The table lists the formation energy, Young's modulus and longitudinal speed of sound of 19 crystals of space group Pmm2. All values were calculated with PET-OMat-S in UPET 0.3.1.

```json
[
  {"crystal": "NiPdS2", "formation energy (eV/atom)": -0.356, "Young's modulus (GPa)": 55, "longitudinal speed of sound (km/s)": 4.8},
  {"crystal": "Fe2PdPt", "formation energy (eV/atom)": -0.140, "Young's modulus (GPa)": 173, "longitudinal speed of sound (km/s)": 4.2},
  {"crystal": "ZrVN2", "formation energy (eV/atom)": -1.174, "Young's modulus (GPa)": 402, "longitudinal speed of sound (km/s)": 8.4},
  {"crystal": "Zr2HfTiN4", "formation energy (eV/atom)": -1.716, "Young's modulus (GPa)": 337, "longitudinal speed of sound (km/s)": 7.0},
  {"crystal": "CoAg2Au", "formation energy (eV/atom)": 0.237, "Young's modulus (GPa)": 81, "longitudinal speed of sound (km/s)": 3.6},
  {"crystal": "Ga2In2Bi3As", "formation energy (eV/atom)": -0.003, "Young's modulus (GPa)": 45, "longitudinal speed of sound (km/s)": 3.0},
  {"crystal": "Mg2InAu", "formation energy (eV/atom)": -0.251, "Young's modulus (GPa)": 38, "longitudinal speed of sound (km/s)": 3.2},
  {"crystal": "Ni3Pd3Sn2", "formation energy (eV/atom)": -0.279, "Young's modulus (GPa)": 115, "longitudinal speed of sound (km/s)": 4.5},
  {"crystal": "Nb2NiPt", "formation energy (eV/atom)": -0.368, "Young's modulus (GPa)": 180, "longitudinal speed of sound (km/s)": 5.0},
  {"crystal": "Si5Ge3", "formation energy (eV/atom)": 0.017, "Young's modulus (GPa)": 131, "longitudinal speed of sound (km/s)": 6.5},
  {"crystal": "CoCu2Pt2Rh", "formation energy (eV/atom)": -0.018, "Young's modulus (GPa)": 194, "longitudinal speed of sound (km/s)": 4.5},
  {"crystal": "FeNi2Pd", "formation energy (eV/atom)": -0.063, "Young's modulus (GPa)": 202, "longitudinal speed of sound (km/s)": 5.1},
  {"crystal": "ZrHfNb2N4", "formation energy (eV/atom)": -1.411, "Young's modulus (GPa)": 372, "longitudinal speed of sound (km/s)": 7.1},
  {"crystal": "TaNbMo2P4", "formation energy (eV/atom)": -0.794, "Young's modulus (GPa)": 301, "longitudinal speed of sound (km/s)": 6.7},
  {"crystal": "Mn2Fe3Ni3", "formation energy (eV/atom)": 0.018, "Young's modulus (GPa)": 200, "longitudinal speed of sound (km/s)": 5.0},
  {"crystal": "Ge7Pb", "formation energy (eV/atom)": 0.094, "Young's modulus (GPa)": 78, "longitudinal speed of sound (km/s)": 4.0},
  {"crystal": "Mg2Cd2Te2SeS", "formation energy (eV/atom)": -0.800, "Young's modulus (GPa)": 39, "longitudinal speed of sound (km/s)": 3.7},
  {"crystal": "AlIn5As4P2", "formation energy (eV/atom)": -0.270, "Young's modulus (GPa)": 74, "longitudinal speed of sound (km/s)": 4.4},
  {"crystal": "NiPdSiGe", "formation energy (eV/atom)": -0.327, "Young's modulus (GPa)": 134, "longitudinal speed of sound (km/s)": 5.1}
]
```

The highest Young's modulus in the table belongs to ZrVN2, with 402 GPa. The lowest belongs to Mg2InAu, with 38 GPa. The longitudinal speed of sound and the Young's modulus tend to rise together. This holds for most, though not necessarily all, entries. NiPdS2 and Fe2PdPt go against this tendency. NiPdS2 has the higher longitudinal speed of sound, 4.8 km/s against 4.2 km/s. Yet its Young's modulus is lower, 55 GPa against 173 GPa. A further counterexample is Si5Ge3 compared with CoCu2Pt2Rh. The longitudinal speed of sound of Si5Ge3 is 6.5 km/s. The longitudinal speed of sound of CoCu2Pt2Rh is 4.5 km/s. Even so, the Young's modulus of Si5Ge3 is lower: 131 GPa for Si5Ge3 against 194 GPa for CoCu2Pt2Rh. Taken together, the 3 crystals that contain zirconium average 370 GPa in Young's modulus. The remaining crystals average 128 GPa.